### Crystals of space group P4mm: maximum atomic spin moments

Calculated maximum atomic spin moments (method r2SCAN, code VASP) are tabulated for 10 crystals of space group P4mm. The crystal structures had been relaxed beforehand with PBEsol. No calculation is involved in the mean atomic mass. It is fixed by the formula.

```
crystal	max. spin moment of an atom (μB)	mean atomic mass (u)
EuZrCl2O2	6.4	57.68
Fe2Co3Pt3	3.2	109.22
EuIn2Si2	6.5	87.55
ZrMnCu2	3.9	68.31
MnZn2Al2Ni3	3.1	51.97
CdCoIrSi	0.9	97.91
Fe2Co2NiPt	2.9	80.55
AlCoCu2	1.0	53.25
MnFe2Ni5Pt4	3.8	103.37
MnAlCuSn	3.1	66.04
```

- There is no clear relation between maximum atomic spin moment and mean atomic mass in this table.
- EuZrCl2O2 and EuIn2Si2 are close in maximum atomic spin moment, at 6.4 μB and 6.5 μB, yet their mean atomic mass differs markedly, 57.68 u for EuZrCl2O2 and 87.55 u for EuIn2Si2.
- Crystals that contain cobalt, 4 in total, average 2.0 μB in maximum atomic spin moment. The remaining crystals average 4.5 μB.

Some of the crystals exist only on paper. The calculations do not settle which can be made.